### Density of states near the Fermi level and work function of films with (10-10) faces, calculated

We calculated density of states near the Fermi level and work function for 8 films with (10-10) faces. The runs used r2SCAN in the unnamed code. Results are in the table. The crystal structures were relaxed beforehand with PBEsol.

```
crystal,crystal structure,film,DOS within 0.2 eV of the Fermi level (states/eV per atom),work function (eV)
GeSn2C(10-10),P6_3mc,16.9 Å,0.37,4.75
Ti2CN(10-10),R-3m,4.3 Å,0.73,4.37
MoN(10-10),P6_3/mmc,9.8 Å,0.46,4.81
Zr2InC(10-10),P6_3/mmc,8.7 Å,0.62,3.64
Pd2Si(10-10),P-62m,16.8 Å,0.21,4.72
Ta2NbN3(10-10),P-62c,9.0 Å,0.43,4.54
Mg3NiO4(10-10),–,"12 Å, Ni at the surface",0.18,5.48
Pd2Ge(10-10),P-62m,17.4 Å,0.25,4.71
```

- The work function of Mg3NiO4(10-10) is the largest in the set (5.48 eV). The work function of Zr2InC(10-10) is the smallest (3.64 eV).
- Crystals with a larger work function mostly have a lower density of states near the Fermi level.
- Compare MoN(10-10) and Pd2Ge(10-10). Work function: 4.81 eV and 4.71 eV. Density of states near the Fermi level: 0.46 states/eV per atom and 0.25 states/eV per atom. So MoN(10-10) has the larger work function but the higher density of states near the Fermi level.
- Grouped by whether they contain carbon: mean work function is 4.25 eV for the 3 that do and 4.85 eV for those that do not.